Below are elastic constant C33, density and elastic constant C11 of 10 crystals of space group I4/mmm. All values come from PBEsol calculations in VASP.

```
crystal,C33 (GPa),density (g/cm³),C11 (GPa)
Cs3Rb2I3Br2,27.1,3.7,18.0
Na6SeS2,52.5,2.2,50.8
BaLi2Se2,71.7,4.6,89.3
BaBe2As2,104.3,5.3,142.6
Hf2Cd,132.2,12.4,193.4
MgAu2,175.9,13.5,111.9
LaRh2Si2,189.4,7.8,246.6
Cr2In,221.8,8.6,313.3
V3Ni2,385.8,7.6,381.1
Re2Si,463.6,16.5,556.0
```

Of the crystals listed, Re2Si has the highest density (16.5 g/cm³) and Na6SeS2 the lowest density (2.2 g/cm³). Where the elastic constant C33 is higher, the density is mostly higher as well. Against this tendency, V3Ni2 has a higher elastic constant C33 than Hf2Cd (385.8 GPa against 132.2 GPa) and still a lower density (7.6 g/cm³ against 12.4 g/cm³).